**Calculated density and volume per atom of crystals of space group P2/m**

Values of density and volume per atom for 9 crystals of space group P2/m are given below. They were calculated with GPAW at the PBEsol level. Mean atomic masses are given from the formula and are not calculation results.

```
crystal     mean atomic mass (u)  density (g/cm³)  volume per atom (Å³)
Sn3SeS2                       83             5.65                24.463
Pb3SeS2                      127             7.99                26.501
Mg2ZnCu3S6                    41             4.41                15.612
GaInTl2Se4                   114             7.57                24.942
PtSnTe4                      137             8.53                26.751
Al6Cu4IrRu                    59             6.99                14.047
ZrHf2In3C6                    72             9.18                13.036
LiNiSe2S2                     48             4.59                17.359
Al5CoCu3                      43             4.66                15.210
```

PtSnTe4 has the largest volume per atom in the table, at 26.751 Å³. ZrHf2In3C6 has the smallest, at 13.036 Å³. Where the volume per atom is larger, the mean atomic mass is mostly higher too. Compare Mg2ZnCu3S6 with ZrHf2In3C6. The volume per atom is 15.612 Å³ for Mg2ZnCu3S6 and 13.036 Å³ for ZrHf2In3C6. The mean atomic mass is 41 u for Mg2ZnCu3S6 and 72 u for ZrHf2In3C6, so Mg2ZnCu3S6 has the lower mean atomic mass despite its larger volume per atom. Mean volume per atom: 14.956 Å³ for the 3 crystals that contain copper, 22.175 Å³ for the rest.